**Table of elastic constant C11 and Young's modulus for crystals that contain potassium**

The following table holds the elastic constant C11 and Young's modulus of 9 crystals that contain potassium. Each value was obtained from a PET-MAD-S 1.6 calculation in UPET.

| crystal | C11 (GPa) | Young's modulus (GPa) |
|---|---|---|
| KNaGeF6 (F-43m) | 81.34 | 54.54 |
| K5Sr2Sb3 (I4/mmm) | 33.15 | 27.12 |
| KTiS2 (P-3m1) | 107.30 | 91.96 |
| K2Sn2CS (P3m1) | 80.30 | 46.46 |
| Rb2KAu3Sb2 (R-3m) | 32.53 | 17.06 |
| K2HgAs (P6_3/mmc) | 31.45 | 14.98 |
| K3Na2Br5 (I4/mmm) | 30.56 | 26.24 |
| K2MgCl2F2 (I4/mmm) | 46.58 | 32.81 |
| KPtF3 (cubic perovskite) | 130.34 | 35.58 |

Among these crystals, KTiS2 reaches the highest Young's modulus. The crystal with the lowest Young's modulus is K2HgAs. Where the Young's modulus is higher, the elastic constant C11 is usually higher too. Compare KNaGeF6 with KPtF3. The Young's modulus is 54.54 GPa for KNaGeF6 and 35.58 GPa for KPtF3. The elastic constant C11, however, is 81.34 GPa for KNaGeF6 and 130.34 GPa for KPtF3, so it is lower for KNaGeF6.